The table below collects the calculated distance to the site's neighbours, change in volume per atom and density of states near the Fermi level of 19 point defects in crystals that contain silicon, obtained with PBEsol in Quantum ESPRESSO 7.5.

| crystal | crystal structure | defect | mean distance to neighbours (Å) | change in volume (%) | DOS within 0.4 eV of the Fermi level (states/eV per atom) |
|---|---|---|---|---|---|
| Ti2Pd3Si2 | R3m | W-doped, cell of 28 atoms | 2.8783 | -0.026 | 0.6 |
| Pd3Pt3Si2Ge | Amm2 | 16.7% Cd | 2.8201 | 1.858 | 0.2 |
| ZrTiSi2Ge2 | C2 | 25% Al | 2.8150 | 1.775 | 0.4 |
| Ti3NbSi2Ge2 | Pmmm | 12.5% Al | 2.7585 | -0.175 | 0.6 |
| NbSi2 | P6_422 | Hf-doped, cell of 27 atoms | 2.7282 | 1.016 | 0.3 |
| WSiGe | Pmmn | 12.5% Zr | 2.7048 | 2.221 | 0.3 |
| TiSi | Pnma | 12.5% Sb | 2.6995 | 4.355 | 0.5 |
| WMoSi2Ge2 | P4mm | 25% Ga | 2.6683 | 0.076 | 0.2 |
| WMoSi3Ge | Cm | 25% Ga | 2.6473 | 0.009 | 0.2 |
| Ti3Co2NiSi3 | Amm2 | 16.7% In | 2.6186 | 4.548 | 0.7 |
| WSi2 | I4/mmm | Ti-doped, cell of 27 atoms | 2.6068 | 0.286 | 0.2 |
| Ru2SiGe | P4/mmm | 25% As | 2.5684 | 1.734 | 0.3 |
| LaRu2Si2 | I4/mmm | Sb-doped, cell of 25 atoms | 2.5567 | 2.308 | 0.5 |
| YRu2Si2 | I4/mmm | Sb-doped, cell of 25 atoms | 2.5481 | 2.489 | 0.5 |
| Pd2Si | P-62m | 16.7% Al | 2.5116 | 0.771 | 0.3 |
| FeCo2Si | Heusler | Ge-doped, cell of 32 atoms | 2.4377 | 0.686 | 1.1 |
| NbSiC2 | P3m1 | Y-doped, cell of 36 atoms | 2.3067 | 1.954 | 0.3 |
| SiGe2C | R3m | 12.5% Ga | 2.2614 | 0.635 | 0.1 |
| Si4Ge3C | P-43m | 12.5% Al | 2.0189 | 0.910 | 0.2 |

Within this set, knowing the density of states near the Fermi level gives no clear indication of the distance to the site's neighbours. With 2.8783 Å, W-doped Ti2Pd3Si2 has the largest distance to the site's neighbours in the table, and Si4Ge3C with 12.5% Al has the smallest, at 2.0189 Å. The 3 crystals that contain carbon have a mean distance to the site's neighbours of 2.1957 Å, the others one of 2.6605 Å.